Below are ionisation energy and minimum direct gap for 13 films that contain silicon. They come from calculations with HSE06@PBE, carried out in GPAW. Before these calculations, all structures were relaxed with PBE.

```
crystal	crystal structure	film	ionisation energy (eV)	minimum direct gap (eV)
Si3Pb2C5(100)	C2	7.5 Å	3.919	0.88
HfSiC2(11-20)	R3m	6.6 Å	4.185	1.65
SiGe3(11-20)	R3m	12.0 Å, H-capped	4.716	1.50
Si3Ge(010)	Imm2	19.3 Å, H-capped	4.719	1.20
Si3Sn(11-20)	R3m	8.1 Å, H-capped	5.016	1.76
Si2Ge3Sn(100)	Pmn2_1	4.1 Å, H-capped	5.387	2.74
MgSiN2(010)	Pna2_1	9.7 Å	6.422	4.39
LiSiNO(100)	Pca2_1	7.9 Å	6.972	4.93
ZrSiO4(100)	I-4m2	5.6 Å	7.149	5.21
Si3GeO8(100)	Cmmm	9.1 Å	9.147	4.83
SnSiO4(110)	I4_1/amd	7.0 Å	9.228	3.33
SiGeO4(010)	Cmmm	6.2 Å	9.351	4.07
SiO2(110)	C222_1	4.4 Å	9.736	7.23
```

Broadly, a larger minimum direct gap comes with a higher ionisation energy in this table, although the pattern is not strict. Compare LiSiNO(100) and SnSiO4(110): minimum direct gap 4.93 eV and 3.33 eV, ionisation energy 6.972 eV and 9.228 eV. Here the crystal with the larger minimum direct gap has the lower ionisation energy, against the trend. The largest minimum direct gap in the table belongs to SiO2(110) (7.23 eV), the smallest to Si3Pb2C5(100) (0.88 eV). Averaged over the 6 crystals that contain oxygen, the minimum direct gap is 4.93 eV. For the rest it is 2.02 eV.